Worked example: density and volume per atom of crystals of space group F-43m

Let us work through a set of 11 crystals of space group F-43m. Their density and volume per atom were calculated with VASP at the PBE level and are listed below.

| crystal | density (g/cm³) | volume per atom (Å³) |
|---|---|---|
| Sb2Se3 | 3.6 | 44.84 |
| HfNbSe4 | 8.1 | 20.08 |
| TaPtSe4 | 9.9 | 19.41 |
| CdSb2O4 | 5.9 | 16.76 |
| Sb3P5 | 3.0 | 36.49 |
| ZnS7 | 3.1 | 19.59 |
| LiScBH4 | 1.4 | 11.17 |
| Rb4SrSn | 2.6 | 57.83 |
| AlO2 | 3.4 | 9.70 |
| Al2C | 2.4 | 15.39 |
| Al2Au | 7.3 | 19.03 |

Reading down the density column, TaPtSe4 has the highest value at 9.9 g/cm³, and LiScBH4 has the lowest at 1.4 g/cm³. Comparing volume per atom with density, we find no clear relation between the two in this table. Density is the mean atomic mass divided by the volume per atom. With the mass in u and the volume in Å³, multiplying by 1.6605 gives the density in g/cm³.